**Crystals of space group I-42d that contain sulfur: Debye temperature, density, Young's modulus and lattice parameter c**

Logged here are 13 crystals of space group I-42d that contain sulfur with their Debye temperature, density, Young's modulus and lattice parameter c, computed at the PBEsol level using VASP.

```json
[
  {"crystal": "ZrS2", "elastic Debye temperature (K)": 138, "density (g/cm³)": 2.95, "Young's modulus (GPa)": 12.21, "c (Å)": 10.6356},
  {"crystal": "Hg2TeS", "elastic Debye temperature (K)": 148, "density (g/cm³)": 7.83, "Young's modulus (GPa)": 39.91, "c (Å)": 12.3553},
  {"crystal": "SnS2", "elastic Debye temperature (K)": 153, "density (g/cm³)": 3.68, "Young's modulus (GPa)": 18.09, "c (Å)": 10.0205},
  {"crystal": "Cd2TeS", "elastic Debye temperature (K)": 184, "density (g/cm³)": 5.48, "Young's modulus (GPa)": 42.32, "c (Å)": 12.2624},
  {"crystal": "Cd2SeS", "elastic Debye temperature (K)": 198, "density (g/cm³)": 5.27, "Young's modulus (GPa)": 44.81, "c (Å)": 11.9091},
  {"crystal": "TiS2", "elastic Debye temperature (K)": 218, "density (g/cm³)": 2.57, "Young's modulus (GPa)": 23.01, "c (Å)": 9.9564},
  {"crystal": "GeS2", "elastic Debye temperature (K)": 242, "density (g/cm³)": 3.24, "Young's modulus (GPa)": 34.96, "c (Å)": 9.0112},
  {"crystal": "LiGaS2", "elastic Debye temperature (K)": 331, "density (g/cm³)": 2.97, "Young's modulus (GPa)": 55.97, "c (Å)": 10.2161},
  {"crystal": "SiS2", "elastic Debye temperature (K)": 339, "density (g/cm³)": 2.36, "Young's modulus (GPa)": 46.97, "c (Å)": 8.6181},
  {"crystal": "GaCuS2", "elastic Debye temperature (K)": 368, "density (g/cm³)": 4.48, "Young's modulus (GPa)": 99.58, "c (Å)": 10.4812},
  {"crystal": "Ga2SiS", "elastic Debye temperature (K)": 369, "density (g/cm³)": 3.89, "Young's modulus (GPa)": 93.98, "c (Å)": 11.1885},
  {"crystal": "ZnBeS2", "elastic Debye temperature (K)": 483, "density (g/cm³)": 3.48, "Young's modulus (GPa)": 121.65, "c (Å)": 10.0718},
  {"crystal": "Al2CS", "elastic Debye temperature (K)": 667, "density (g/cm³)": 2.68, "Young's modulus (GPa)": 168.24, "c (Å)": 9.6722}
]
```

Where the Young's modulus is higher, the Debye temperature is mostly higher as well, though not in every case. It does not hold for Hg2TeS against TiS2: Young's modulus 39.91 GPa against 23.01 GPa, but Debye temperature 148 K against 218 K, so the Debye temperature of Hg2TeS is lower. A further case: Cd2TeS has a higher Young's modulus than GeS2 (42.32 GPa as opposed to 34.96 GPa), and yet the Debye temperature of Cd2TeS, 184 K, is lower than that of GeS2, 242 K. The Debye temperature is highest for Al2CS (667 K) and lowest for ZrS2 (138 K). The Debye temperature drops steadily down the group in SiS2 339 K, GeS2 242 K, SnS2 153 K, the rest of the formula staying the same.